For 7 point defects in crystals that contain sulfur, we compute the maximum gap near the Fermi level, distance to the site's neighbours and maximum atomic spin moment with PBEsol, using VASP, and collect the results in the table below.

<table>
<tr><th>crystal</th><th>crystal structure</th><th>defect</th><th>max. gap near the Fermi level (eV)</th><th>mean distance to neighbours (Å)</th><th>max. spin moment of an atom (μB)</th></tr>
<tr><td>HfSO</td><td>P2_13</td><td>As-doped, cell of 24 atoms</td><td>1.736</td><td>2.94</td><td>0.3</td></tr>
<tr><td>Sb2S2IBr</td><td>–</td><td>25% Se, sheet</td><td>1.496</td><td>2.71</td><td>0.2</td></tr>
<tr><td>SnPS3</td><td>–</td><td>25% Tl, sheet</td><td>1.424</td><td>3.18</td><td>0.2</td></tr>
<tr><td>BaPbS2</td><td>R-3m</td><td>As-doped, cell of 28 atoms</td><td>1.382</td><td>3.09</td><td>0.2</td></tr>
<tr><td>In2S3</td><td>Cc</td><td>25% Mg</td><td>0.864</td><td>2.45</td><td>0.3</td></tr>
<tr><td>TiSeS</td><td>–</td><td>8.33% Fe, sheet</td><td>0.269</td><td>2.36</td><td>1.4</td></tr>
<tr><td>MnS</td><td>R-3m</td><td>Sb-doped, cell of 28 atoms</td><td>0.242</td><td>2.72</td><td>4.1</td></tr>
</table>

Most crystals follow one pattern here: the larger the maximum atomic spin moment, the smaller the maximum gap near the Fermi level. Compared with As-doped BaPbS2, As-doped HfSO goes against the trend. It has a larger maximum atomic spin moment, 0.3 μB instead of 0.2 μB, and still its maximum gap near the Fermi level of 1.736 eV is larger than the 1.382 eV of As-doped BaPbS2. As-doped HfSO has the largest maximum gap near the Fermi level in the table (1.736 eV), and Sb-doped MnS has the smallest maximum gap near the Fermi level (0.242 eV).